The table gives the mean nearest-neighbour distance and work function calculated for 8 films that contain germanium. The calculations were performed with GPAW 26.7.0 at the PBE level.

```
crystal	crystal structure	film	mean nearest-neighbour distance (Å)	work function (eV)
Ni2SiGe(010)	P2_1/m	5.1 Å	2.2820	4.52
Al2Mo3Ge4(001)	–	12 Å, Al at the surface	2.6618	3.49
NiSiGe(110)	half-Heusler	4.0 Å	2.3422	4.56
Ge2Sn3(100)	P4/mbm	12.0 Å	2.9234	4.10
Si2Ge2SnC(100)	Imm2	7.7 Å	2.0983	4.75
Ta5Nb5Si3Ge2(11-20)	–	8 Å, Ge at the surface	2.5141	4.21
TiTaSiGe(100)	Pmn2_1	5.2 Å	2.5289	4.40
SiGe2Pb(11-20)	R3m	8.5 Å	2.5163	4.53
```

The mean nearest-neighbour distance ranges from 2.0983 Å for Si2Ge2SnC(100) to 2.9234 Å for Ge2Sn3(100). A tendency for the mean nearest-neighbour distance to be smaller in crystals whose work function is larger can be seen in the table. A deviation is observed for NiSiGe(110) compared with Ni2SiGe(010). Its work function is larger (4.56 eV against 4.52 eV), but its mean nearest-neighbour distance (2.3422 Å) is larger than that of Ni2SiGe(010) (2.2820 Å).